This log entry collects the band gaps of 7 crystals of space group Pm that contain tin, calculated at the PBE level in Quantum ESPRESSO 7.5. The geometries used here come from an earlier relaxation with PBEsol. Mean atomic mass comes from the chemical formula, not from the calculations.

\begin{tabular}{lrr}
\hline
crystal & mean atomic mass (u) & band gap (eV) \\
\hline
NiAg5Sn2 & 104.43 & 0.00 \\
GeSn & 95.67 & 0.00 \\
InAg9AuSn & 116.78 & 0.00 \\
Zn2CdSnO4 & 53.23 & 0.57 \\
CdSnH2O4 & 37.14 & 1.16 \\
Si2GeSn3N8 & 42.64 & 1.46 \\
Hf2SiSnO8 & 52.65 & 2.86 \\
\hline
\end{tabular}

There is a general tendency for a larger band gap to come with a lower mean atomic mass. Not every pair follows the tendency. The band gap of Hf2SiSnO8 is larger than that of CdSnH2O4 (2.86 eV versus 1.16 eV), while its mean atomic mass of 52.65 u is higher than the 37.14 u of CdSnH2O4. Those that contain oxygen, 3 in number, average a band gap of 1.53 eV. For the other crystals the mean is 0.36 eV.